Work function and density of states near the Fermi level of films with (110) faces

Given below: work function and density of states near the Fermi level of 17 films with (110) faces. All values were calculated with PBE, using GPAW 26.7.0.

| crystal | crystal structure | film | work function (eV) | DOS within 0.2 eV of the Fermi level (states/eV per atom) |
|---|---|---|---|---|
| CuSnP2(110) | I-42d | 7.9 Å | 4.95 | 0.48 |
| CoNiSi2(110) | Pmm2 | 4.4 Å | 4.92 | 0.78 |
| Fe3Si(110) | Fm-3m | 7.9 Å | 4.75 | 0.93 |
| WMo(110) | CsCl type | 17.9 Å | 4.68 | 0.64 |
| PtW(110) | P4/mmm | 11.6 Å | 4.64 | 0.90 |
| AlFe(110) | CsCl type | 8.2 Å | 4.57 | 0.94 |
| FeCoB(110) | Fmmm | 5.4 Å | 4.36 | 0.85 |
| CuW(110) | P4/mmm | 3.7 Å | 4.34 | 0.60 |
| VB(110) | – | 8 Å, V at the surface | 4.32 | 0.76 |
| WMo3(110) | Cmme | 7.8 Å | 4.25 | 0.99 |
| MgTiCu2(110) | P4/mmm | 6.6 Å | 3.99 | 0.90 |
| Zr3P2S(110) | – | 8 Å, P at the surface | 3.69 | 0.54 |
| ScAg(110) | CsCl type | 4.9 Å | 3.58 | 1.26 |
| YMg(110) | CsCl type | 13.4 Å | 3.58 | 1.27 |
| NaLi2Ga2AgH4(110) | – | 8 Å, Ag at the surface | 3.36 | 0.08 |
| HfTiCN(110) | P4/mmm | 9.0 Å | 3.20 | 0.26 |
| CsNaAu2(110) | P4/mmm | 8.3 Å | 2.93 | 0.10 |

No clear link between density of states near the Fermi level and work function is visible here. Of all entries, YMg(110) has the highest density of states near the Fermi level and NaLi2Ga2AgH4(110) the lowest: 1.27 states/eV per atom and 0.08 states/eV per atom.